We computed the effective electron mass and band gap of 18 crystals of four elements at the GLLB-SC level in GPAW, and the table gathers the values. Before the calculations reported here, each structure was relaxed with rev-vdW-DF2. The mean atomic mass needs no calculation beyond the formula of each crystal.

```
crystal	electron mass (mₑ)	band gap (eV)	mean atomic mass (u)
CdMoTeO6 (P-42_1m)	1.84	4.717	48
MoSiN2Cl4 (Amm2)	1.52	3.136	37
MoSiBr4N2 (Amm2)	1.35	2.801	59
CdSnI2Br2 (C2/m)	0.74	2.645	107
WMoSe3S (P3m1)	0.73	1.156	91
MgGeSn2O4 (Cm)	0.66	3.056	50
WMoTe3Se (Pmm2)	0.59	0.961	124
W2Mo2Te7Se (P3m1)	0.58	0.810	128
WMoTe3Se (Pm)	0.55	1.127	124
W2Mo2Te5S3 (Pm)	0.55	0.297	108
WMoTe2Se2 (P-6m2)	0.44	0.961	115
Ge2SbAsSe5 (P3m1)	0.41	0.418	82
Ge3SnSe3S (Pm)	0.40	1.174	76
Ge2BiSb3Se8 (Cm)	0.37	0.490	97
GeSnSeS (P2_1/m)	0.23	1.255	76
BiSbSe2S (Cm)	0.21	0.881	104
GeBi2Sb2Se7 (P-3m1)	0.15	0.431	107
GeBi3SbTe7 (P3m1)	0.14	0.714	143
```

At the top end of the effective electron mass values sits CdMoTeO6 with 1.84 mₑ. At the bottom end is GeBi3SbTe7 with 0.14 mₑ. The band gap and the effective electron mass largely go together in this set: a larger band gap usually comes with a larger effective electron mass. The trend does not hold for GeSnSeS and W2Mo2Te7Se. Although the band gap of GeSnSeS is larger (1.255 eV versus 0.810 eV), its effective electron mass (0.23 mₑ) is smaller than that of W2Mo2Te7Se (0.58 mₑ). Averaged over the 11 crystals that contain selenium, the effective electron mass is 0.42 mₑ. For the remaining crystals it is 0.97 mₑ.